For 10 point defects in crystals that contain hafnium, the table gives the maximum shift of a host atom and outward shift of the neighbours. These are calculated values, obtained with PET-OMat-S+D3(BJ) in UPET.

```
crystal,crystal structure,defect,max. shift of a host atom (Å),mean outward shift of neighbours (Å)
HfCl4,P2/c,"Cl vacancy (2-fold site), cell of 29 atoms",0.35,0.33
Hf2Sn2Se5S3,Pm,"S vacancy (site 2 of 3), cell of 23 atoms",0.44,0.08
ZrHf3SeS7,Cm,"S vacancy (site 7 of 7), cell of 23 atoms",0.08,0.06
Hf3Se2S4,P3m1,"Se vacancy (site 1 of 2), cell of 35 atoms",0.05,0.05
ZrHfSeS3,Pm,"Se-on-S antisite (site 1 of 3), cell of 24 atoms",0.04,0.04
Zr2HfSe4S2,P3m1,"Se-on-S antisite (next to 3 Hf), cell of 36 atoms",0.04,0.03
HfSnSe3S,P3m1,"Se vacancy (site 2 of 3), cell of 23 atoms",0.62,0.01
ZrHfSn4Se4S8,Cm,"S vacancy (site 8 of 8), cell of 35 atoms",0.72,0.01
Mg4ZrHfO8,C2/m,"Hf-on-Mg antisite (6-fold site), cell of 28 atoms",0.12,0.01
Hf2SeS3,P3m1,"S-on-Se antisite, cell of 24 atoms",0.03,-0.03
```

In this table there is no clear relation between the outward shift of the neighbours and the maximum shift of a host atom. In this table, the Cl vacancy in HfCl4 has the largest outward shift of the neighbours, at 0.33 Å, and the S-on-Se antisite in Hf2SeS3 the smallest, at -0.03 Å.